# Crystals that contain silicon compared by density and volume per atom

The following table gives density and volume per atom for each of 9 crystals that contain silicon, as calculated at the r2SCAN level in VASP.

| crystal | density (g/cm³) | volume per atom (Å³) |
|---|---|---|
| Ta3WSi2Ge2 (Pm) | 11.98 | 16.075 |
| W2MoSi6 (C222) | 8.74 | 13.342 |
| Zr2Hf3Ti2Si5 (C2) | 7.49 | 17.622 |
| CoNi3Si8 (Cmmm) | 4.99 | 12.741 |
| Si3Ge2SnC2 (Pmm2) | 4.69 | 16.480 |
| Si2GeSn (Cm) | 4.29 | 23.938 |
| TiSi (rock salt) | 3.83 | 16.468 |
| Si8Ge2SnC (C2) | 3.55 | 19.509 |
| Si5C3 (P-43m) | 2.92 | 12.525 |

At the upper end of the volume per atom column stands Si2GeSn with 23.938 Å³. At the lower end stands Si5C3 with 12.525 Å³. In this table, the volume per atom and the density show no clear relation to each other. The density of a crystal follows from two quantities: the mean atomic mass and the volume per atom. Dividing the first, in u, by the second, in Å³, and multiplying by 1.6605 yields g/cm³. Averaged over the 3 crystals that contain tin, the volume per atom is 19.976 Å³. For the remaining crystals the average is 14.796 Å³.